Calculated lattice parameter a, minimum direct gap and density of crystals of space group P3m1 that contain selenium

Table entries give the lattice parameter a, minimum direct gap and density for 16 crystals of space group P3m1 that contain selenium. These values come from optB88-vdW calculations carried out in CP2K. Unlike the other columns, the mean atomic mass comes from the formula alone.

```
crystal,mean atomic mass (u),a (Å),minimum direct gap (eV),density (g/cm³)
W3MoSe2S6,83.1,3.228,0.96,7.258
W4TeSe4S3,106.3,3.316,0.53,8.423
Mo2TeSe3,92.7,3.414,0.89,6.767
WMoTe2Se2,115.5,3.481,0.99,7.904
W2Te3Se,138.2,3.544,0.69,8.954
Hf2TiSe3S3,82.0,3.634,0.26,5.985
Hf2SeS3,88.7,3.667,1.38,6.315
PtSnSeS3,81.5,3.698,1.23,6.050
Hf2Se3S,104.3,3.735,1.32,6.984
ZrSeS,67.4,3.741,1.23,4.578
ZrSnSe2S2,72.0,3.789,1.29,4.743
Sn5Se7S3,82.8,3.889,0.54,5.237
ZnPbSe2,107.6,4.148,1.21,5.723
Zn3Cd3Se5S,80.0,4.182,0.58,5.072
Cd6SeS5,76.1,4.229,0.61,4.730
BaTiSe3,84.4,4.592,0.61,5.088
```

In general, the lattice parameter a falls as the density rises, though not in every case. The tendency does not hold for BaTiSe3 and ZrSeS: BaTiSe3 has the higher density, 5.088 g/cm³ against 4.578 g/cm³, but a larger lattice parameter a, 4.592 Å against 3.741 Å. W2Te3Se and W3MoSe2S6 form a second exception. W2Te3Se has the higher density of the two, at 8.954 g/cm³ against 7.258 g/cm³. Its lattice parameter a, however, is larger than that of W3MoSe2S6, at 3.544 Å against 3.228 Å. Among the 4 entries that contain tungsten, the mean lattice parameter a is 3.392 Å. Among the other entries, it is 3.893 Å. The lattice parameter a ranges from 3.228 Å for W3MoSe2S6 to 4.592 Å for BaTiSe3.